Crystals with the cubic perovskite structure, with calculated band gap and volume per atom

The following values of band gap and volume per atom were obtained by calculation for 13 crystals with the cubic perovskite structure. All calculations used WC as implemented in GPAW.

```
crystal  band gap (eV)  volume per atom (Å³)
LuGaO3            2.98                11.111
SrRuO3            0.00                11.941
PbTiO3            1.56                12.081
NaNbO3            1.64                12.209
BaLiF3            6.56                12.607
KNbO3             1.53                12.609
BaTiO3            1.77                12.631
GeSnO3            1.73                12.794
BaTaO3            0.00                13.600
BaSnO3            0.84                14.020
SrZrO3            3.32                14.024
HfPbO3            2.35                14.029
LiCdCl3           1.75                26.628
```

In this table the band gap and the volume per atom show no clear relation. With a band gap of 1.77 eV, BaTiO3 is close to LiCdCl3 (1.75 eV). The volume per atom of the two is nonetheless quite different, 12.631 Å³ for BaTiO3 and 26.628 Å³ for LiCdCl3.